## Computed volume per atom, density and effective hole mass for a set of crystals of two elements

Here we compare 6 crystals of two elements in terms of their volume per atom, density and effective hole mass. The values were computed with r2SCAN+rVV10, using the unnamed code.

<table>
<tr><th>crystal</th><th>structure</th><th>volume per atom (Å³)</th><th>density (g/cm³)</th><th>hole mass (mₑ)</th></tr>
<tr><td>WS2</td><td>R3m</td><td>18.1</td><td>7.58</td><td>0.655</td></tr>
<tr><td>NiO2</td><td>CdI2 type</td><td>9.6</td><td>5.22</td><td>3.374</td></tr>
<tr><td>InSe</td><td>P6_3/mmc</td><td>29.6</td><td>5.44</td><td>0.221</td></tr>
<tr><td>TlF</td><td>rock salt</td><td>20.9</td><td>8.86</td><td>0.469</td></tr>
<tr><td>InF</td><td>rock salt</td><td>20.1</td><td>5.52</td><td>0.231</td></tr>
<tr><td>Nb2O5</td><td>C2/m</td><td>13.9</td><td>4.53</td><td>1.899</td></tr>
</table>

As a rule, crystals with a larger effective hole mass tend to have a smaller volume per atom, though the tendency is not strict. A counterexample is provided by TlF and InF. With an effective hole mass of 0.469 mₑ, TlF lies above InF at 0.231 mₑ, but its volume per atom, at 20.9 Å³, is larger than the 20.1 Å³ found for InF. In this set, no crystal exceeds InSe in volume per atom (29.6 Å³), and none falls below NiO2 (9.6 Å³).